Density of states near the Fermi level and formation energy for a set of crystals of space group Cm that contain lead

Listed below are the density of states near the Fermi level and formation energy of 10 crystals of space group Cm that contain lead. None of the values is taken from experiment: each was calculated with PBE, with GPAW 26.7.0 used for the runs.

```
crystal,DOS within 0.2 eV of the Fermi level (states/eV per atom),formation energy (eV/atom)
GePb4C3,0.36,0.77
Si2SnPb5,0.24,0.29
Si2Ge3Pb5,0.17,0.28
Si3Ge2PbC2,0.30,0.28
Ge7Pb3,0.12,0.16
Ge3Sn5Pb2,0.14,0.10
PbBi3,0.66,0.07
Ge9Pb,0.08,0.07
Na2Au2GePb,0.28,-0.29
BaSr3Pb4,0.46,-0.57
```

The highest formation energy in the table is found for GePb4C3, at 0.77 eV/atom, and the lowest formation energy for BaSr3Pb4, at -0.57 eV/atom. The density of states near the Fermi level and the formation energy appear to vary independently of each other in this set.